## A table of crystals of space group P-43m that contain arsenic with their band gap, lattice parameter a and density

For 7 crystals of space group P-43m that contain arsenic, the table gives the band gap, lattice parameter a and density. These are calculated values, obtained with WC in GPAW.

| crystal | band gap (eV) | a (Å) | density (g/cm³) |
|---|---|---|---|
| AlIn3As4 | 0.2 | 5.9731 | 5.2 |
| Ga3AlAs4 | 0.7 | 5.6873 | 4.8 |
| Ga4As3P | 0.6 | 5.6357 | 5.0 |
| Ga4Sb3As | 0.0 | 6.0116 | 5.5 |
| Ga4SbAs3 | 0.0 | 5.7995 | 5.3 |
| Ga4AsP3 | 1.2 | 5.5323 | 4.4 |
| Si3As4 | 0.2 | 5.2956 | 4.3 |

Crystals with a higher density mostly have a smaller band gap. Ga3AlAs4 and Si3As4 go against the tendency. Although the density of Ga3AlAs4 is higher (4.8 g/cm³ versus 4.3 g/cm³), its band gap is larger than that of Si3As4 (0.7 eV versus 0.2 eV). Measured band gaps are usually larger than those calculated with WC.